**Worked example: density and volume per atom of crystals of space group F-43m**

Here we look at 10 crystals of space group F-43m. Their density and volume per atom, given in the table, come from calculations with PBE carried out in VASP 6.6.1. The mean atomic mass in the table is not a result of the calculations but follows directly from the formula.

| crystal | density (g/cm³) | mean atomic mass (u) | volume per atom (Å³) |
|---|---|---|---|
| AuW7 | 14.4 | 185.48 | 21.4 |
| HfTa4F | 12.6 | 153.55 | 20.2 |
| TaAuSb4 | 9.4 | 144.16 | 25.5 |
| WB4C | 8.6 | 39.85 | 7.7 |
| W2B5 | 8.6 | 60.25 | 11.6 |
| GaBiP4 | 5.1 | 67.10 | 21.8 |
| Mn3B4 | 4.8 | 29.72 | 10.3 |
| KPrI4 | 4.5 | 114.60 | 42.8 |
| Ti4HBr | 4.1 | 45.40 | 18.6 |
| AlP5 | 3.3 | 30.31 | 15.2 |

Of all the crystals in the table, AuW7 has the highest density, 14.4 g/cm³, and AlP5 the lowest, 3.3 g/cm³. As a rule, though not without exceptions, a higher density goes together with a higher mean atomic mass in this table. One exception is WB4C compared with KPrI4. Its density of 8.6 g/cm³ exceeds the 4.5 g/cm³ of KPrI4, while its mean atomic mass of 39.85 u is lower than the 114.60 u of KPrI4. One might expect KPrI4, with its heavier atoms, to be the denser crystal. Its atoms, however, occupy more space, with a volume per atom of 42.8 Å³ compared with 7.7 Å³ for WB4C. Density is the mean atomic mass divided by the volume per atom, and here the larger volume wins, so KPrI4 is the less dense. The same kind of reversal occurs for Mn3B4 relative to Ti4HBr. Here Mn3B4 is the crystal with the higher density, 4.8 g/cm³ as opposed to 4.1 g/cm³, while its mean atomic mass turns out to be lower than that of Ti4HBr (29.72 u against 45.40 u). Although the atoms of Ti4HBr are heavier, it is the less dense of the two, because those atoms take up more room: the volume per atom is 18.6 Å³ for Ti4HBr, against 10.3 Å³ for Mn3B4. Since density is mean atomic mass divided by volume per atom, the larger volume outweighs the larger mass. For the 3 crystals that contain tungsten, the density averages 10.5 g/cm³, whereas the remaining crystals have a mean of 6.3 g/cm³.